Lattice parameter a and density for a set of crystals of space group R-3

The values below are calculated, not measured. They give the lattice parameter a and density of 12 crystals of space group R-3, from PBE+D3(BJ) runs in the unnamed code.

\begin{tabular}{lrr}
\hline
crystal & a (Å) & density (g/cm³) \\
\hline
ScCl3 & 6.351 & 2.437 \\
CaS3N & 5.985 & 2.643 \\
TiPS3 & 5.870 & 3.208 \\
CaSe3N & 6.282 & 4.401 \\
CaPTe3 & 7.248 & 4.773 \\
MgSbSe3 & 6.646 & 4.931 \\
CaTe3N & 6.734 & 5.233 \\
Zr2HfSe6 & 6.460 & 6.335 \\
ZnSnO3 & 5.343 & 6.625 \\
CdSnO3 & 5.520 & 7.003 \\
PtSn2Se6 & 6.602 & 7.048 \\
RuBiO3 & 5.264 & 8.117 \\
\hline
\end{tabular}

Knowing the density of a crystal here does not tell us much about its lattice parameter a. CaPTe3 has the largest lattice parameter a in the table, 7.248 Å. RuBiO3 has the smallest, 5.264 Å. Split the table in two. The 3 crystals that contain oxygen have a mean lattice parameter a of 5.376 Å. The remaining ones average 6.464 Å. In the series CaS3N 5.985 Å, CaSe3N 6.282 Å, CaTe3N 6.734 Å, one element moves down its group. The lattice parameter a rises at each step.